Calculated outward shift of the neighbours, defect formation energy and maximum shift of a host atom for point defects in crystals that contain gallium

For each of 12 point defects in crystals that contain gallium, the outward shift of the neighbours, defect formation energy and maximum shift of a host atom were calculated with PET-OMat-S, using UPET, and are entered in the table.

| crystal | crystal structure | defect | mean outward shift of neighbours (Å) | defect formation energy (eV) | max. shift of a host atom (Å) |
|---|---|---|---|---|---|
| GaBN2 | P3m1 | N vacancy (next to 3 B and 1 Ga), cell of 35 atoms | 0.2 | 2.759 | 0.404 |
| Al6GaAs7 | R3m | As-on-Al antisite (site 3 of 6), cell of 42 atoms | 0.1 | 2.127 | 0.138 |
| Ga3AlAs4 | Amm2 | As-on-Al antisite, cell of 32 atoms | 0.1 | 2.168 | 0.145 |
| Sc5GaN6 | C2/m | Sc vacancy (site 1 of 3), cell of 35 atoms | 0.1 | 8.951 | 0.178 |
| GaInAs2 | R3m | As-on-Ga antisite, cell of 28 atoms | 0.1 | 1.509 | 0.161 |
| GaMo2C | P6_3/mmc | Mo-on-Ga antisite, cell of 32 atoms | 0.0 | 1.248 | 0.035 |
| Al2GaN3 | P3m1 | N vacancy (site 3 of 6), cell of 47 atoms | 0.0 | 3.041 | 0.113 |
| GaAlN2 | P3m1 | N vacancy (next to 1 Al and 3 Ga), cell of 31 atoms | 0.0 | 3.160 | 0.092 |
| Ga3InSb4 | Amm2 | Sb vacancy (next to 4 Ga), cell of 31 atoms | 0.0 | 2.607 | 0.603 |
| GaIn5N6 | P3m1 | N vacancy (site 1 of 6), cell of 35 atoms | -0.1 | 1.333 | 0.121 |
| Ga4Sb3As | Amm2 | As-on-Sb antisite (site 1 of 2), cell of 32 atoms | -0.1 | -0.318 | 0.141 |
| Ga2In2SbAs3 | Cm | As vacancy (site 3 of 3), cell of 31 atoms | -0.2 | 1.976 | 1.136 |

The As vacancy in Ga2In2SbAs3 has the largest maximum shift of a host atom, at 1.136 Å. The Mo-on-Ga antisite in GaMo2C has the smallest, at 0.035 Å. Plotted against the maximum shift of a host atom, the defect formation energy would show no clear pattern for these entries. For the 3 entries that contain antimony, the mean maximum shift of a host atom comes to 0.627 Å, against 0.154 Å for the others.

Each defect is neutral, and its energy assumes atoms are exchanged with the pure elements.